Below you will find 9 crystals of space group P-4m2, together with their mean nearest-neighbour distance and density. These numbers were calculated using MACE 0.3.16 and MACE-MPA-0. The mean atomic mass is included for comparison. It follows from the formula rather than from the calculations.

```
crystal     mean nearest-neighbour distance (Å)  mean atomic mass (u)  density (g/cm³)
AlBN2                                    1.6997                    16             3.35
HfVO4                                    1.9907                    49             7.73
VAlN2                                    1.9116                    26             3.99
Zr3NbO8                                  2.0752                    41             5.95
SiC3                                     1.6949                    16             3.27
HfSi3C4                                  1.9417                    39             5.46
In2Ni2SnSb                               2.6991                    98             7.90
Al2CuAg2Ir                               2.5210                    88             7.97
In4Sb3N                                  2.6311                   105             5.85
```

The mean nearest-neighbour distance ranges from 1.6949 Å for SiC3 up to 2.6991 Å for In2Ni2SnSb. As a rule, crystals with a higher mean atomic mass also have a larger mean nearest-neighbour distance, though there are exceptions. Compare HfVO4 with Zr3NbO8. Although HfVO4 has the higher mean atomic mass of the two (49 u and 41 u), its mean nearest-neighbour distance of 1.9907 Å is smaller than the 2.0752 Å of Zr3NbO8.